### Calculated density, elastic constant C11 and volume per atom across crystals that contain carbon

The table lists the density, elastic constant C11 and volume per atom of 6 crystals that contain carbon, which we calculate with LDA in SIESTA 5.4.2. The formula alone fixes the mean atomic mass, so the calculations do not affect it.

<table>
<tr><th>crystal</th><th>density (g/cm³)</th><th>C11 (GPa)</th><th>mean atomic mass (u)</th><th>volume per atom (Å³)</th></tr>
<tr><td>HfC (zinc blende)</td><td>10.40</td><td>182.2</td><td>95</td><td>15.21</td></tr>
<tr><td>HfTiC2 (P4/mmm)</td><td>9.48</td><td>520.2</td><td>63</td><td>10.97</td></tr>
<tr><td>SnPbC2 (P-4m2)</td><td>8.52</td><td>224.9</td><td>87</td><td>17.06</td></tr>
<tr><td>NbC (rock salt)</td><td>8.00</td><td>760.3</td><td>52</td><td>10.89</td></tr>
<tr><td>SnC (R-3m)</td><td>6.66</td><td>229.8</td><td>65</td><td>16.30</td></tr>
<tr><td>CaP2C (R-3m)</td><td>1.87</td><td>38.0</td><td>29</td><td>25.35</td></tr>
</table>

NbC shows the highest elastic constant C11 in the table (760.3 GPa), while CaP2C shows the lowest (38.0 GPa). A higher elastic constant C11 tends to go with a smaller volume per atom in this set. SnPbC2 and HfC run against this tendency: SnPbC2 has the higher elastic constant C11 of the two (224.9 GPa against 182.2 GPa), yet its volume per atom, 17.06 Å³, is larger than that of HfC, 15.21 Å³.